# Table of Young's modulus, Debye temperature, band gap and longitudinal speed of sound for crystals that contain calcium

Listed here are 9 crystals that contain calcium with their Young's modulus, Debye temperature, band gap and longitudinal speed of sound. The values were calculated with r2SCAN, using VASP.

| crystal | structure | Young's modulus (GPa) | elastic Debye temperature (K) | band gap (eV) | longitudinal speed of sound (km/s) |
|---|---|---|---|---|---|
| CaGeO3 | cubic perovskite | 336.98 | 781.8 | 1.600 | 8.729 |
| CaIn3 | Cu3Au type | 59.04 | 217.4 | 0.000 | 3.445 |
| CaPt2 | cubic Laves | 166.44 | 280.0 | 0.000 | 4.279 |
| CaO | rock salt | 199.68 | 678.0 | 4.218 | 8.226 |
| CaCdF4 | P4/mmm | 104.34 | 404.9 | 4.909 | 5.704 |
| Ca6SiGeO2 | P4/mmm | 129.96 | 515.0 | 0.211 | 6.862 |
| CaCd3 | Cu3Au type | 44.22 | 185.8 | 0.000 | 3.161 |
| CaSi2 | P4_332 | 69.69 | 389.8 | 0.000 | 6.474 |
| CaSnO3 | cubic perovskite | 242.91 | 600.3 | 2.538 | 7.548 |

A higher Debye temperature generally goes with a larger band gap in this table, with some exceptions. Compared with CaCdF4, CaGeO3 has the higher Debye temperature (781.8 K against 404.9 K) and yet the smaller band gap (1.600 eV against 4.909 eV).